## Boron-doped crystals that contain oxygen: gap between filled and empty levels and maximum atomic spin moment

We report here the gap between filled and empty levels and maximum atomic spin moment of 8 boron-doped crystals that contain oxygen. Each value comes from an r2SCAN calculation run in the unnamed code.

| crystal | crystal structure | defect | gap between filled and empty levels (eV) | max. spin moment of an atom (μB) |
|---|---|---|---|---|
| ZnSiO3 | R-3 | B-doped, cell of 40 atoms | 0.0 | 0.20 |
| CaGe2O5 | P-1 | B-doped, cell of 32 atoms | 1.0 | 0.51 |
| Mg2SiO4 | Cmc2_1 | B-doped, cell of 42 atoms | 1.3 | 0.60 |
| CO2 | P3_121 | B-doped, cell of 54 atoms | 0.0 | 0.09 |
| Y2Si2O7 | P2_1/m | B-doped, cell of 44 atoms | 1.0 | 0.38 |
| ZnMoO4 | – | B-doped, sheet, cell of 36 atoms | 0.4 | 0.44 |
| MgZnSiO4 | Imma | B-doped, cell of 56 atoms | 0.0 | 0.10 |
| SrSiO3 | C2/c | B-doped, cell of 30 atoms | 1.2 | 0.37 |

Among the entries, 3 contain zinc. Their mean gap between filled and empty levels is 0.1 eV, compared with 0.9 eV for the rest. There is a general tendency for the gap between filled and empty levels to be larger in crystals whose maximum atomic spin moment is larger. Not every pair follows the rule. For B-doped ZnMoO4 the maximum atomic spin moment is 0.44 μB and for B-doped SrSiO3 it is 0.37 μB, yet the gap between filled and empty levels of B-doped ZnMoO4 (0.4 eV) is smaller than that of B-doped SrSiO3 (1.2 eV).